Here are 9 point defects in crystals that contain strontium, with their maximum atomic spin moment and gap between filled and empty levels as calculated with r2SCAN using the unnamed plane-wave code. The structures themselves come from an earlier relaxation with PBE.

<table>
<tr><th>crystal</th><th>crystal structure</th><th>defect</th><th>max. spin moment of an atom (μB)</th><th>gap between filled and empty levels (eV)</th></tr>
<tr><td>Ba2SrHf3O9</td><td>Cmmm</td><td>N-doped, cell of 30 atoms</td><td>0.7</td><td>1.36</td></tr>
<tr><td>SrMn2O4</td><td>I4_1/a</td><td>Sr vacancy, cell of 27 atoms</td><td>3.1</td><td>1.02</td></tr>
<tr><td>SrFe2P4O14</td><td>P-1</td><td>Fe-on-P antisite (site 2 of 2), cell of 42 atoms</td><td>4.0</td><td>0.94</td></tr>
<tr><td>Sr2VGaO6</td><td>Fm-3m</td><td>Cl-doped, cell of 40 atoms</td><td>0.8</td><td>0.53</td></tr>
<tr><td>Ba2Sr2RuMoO8</td><td>Amm2</td><td>Ba vacancy (site 1 of 2), cell of 27 atoms</td><td>0.7</td><td>0.03</td></tr>
<tr><td>SrMoO4</td><td>I4_1/a</td><td>Sr vacancy, cell of 23 atoms</td><td>0.4</td><td>0.00</td></tr>
<tr><td>Ba2SrTi3O9</td><td>P4mm</td><td>Ti vacancy (site 1 of 3), cell of 29 atoms</td><td>0.5</td><td>0.00</td></tr>
<tr><td>BaSrCa2N2Cl2</td><td>R3m</td><td>Se-doped, cell of 32 atoms</td><td>0.3</td><td>0.00</td></tr>
<tr><td>Sr2ScVO6</td><td>I4/m</td><td>Sc-on-Sr antisite, cell of 30 atoms</td><td>0.6</td><td>0.00</td></tr>
</table>

Where the maximum atomic spin moment is larger, the gap between filled and empty levels is mostly larger too. Not every pair fits. With a maximum atomic spin moment of 4.0 μB, the Fe-on-P antisite in SrFe2P4O14 is ahead of N-doped Ba2SrHf3O9 at 0.7 μB, but its gap between filled and empty levels of 0.94 eV is smaller than the 1.36 eV of N-doped Ba2SrHf3O9.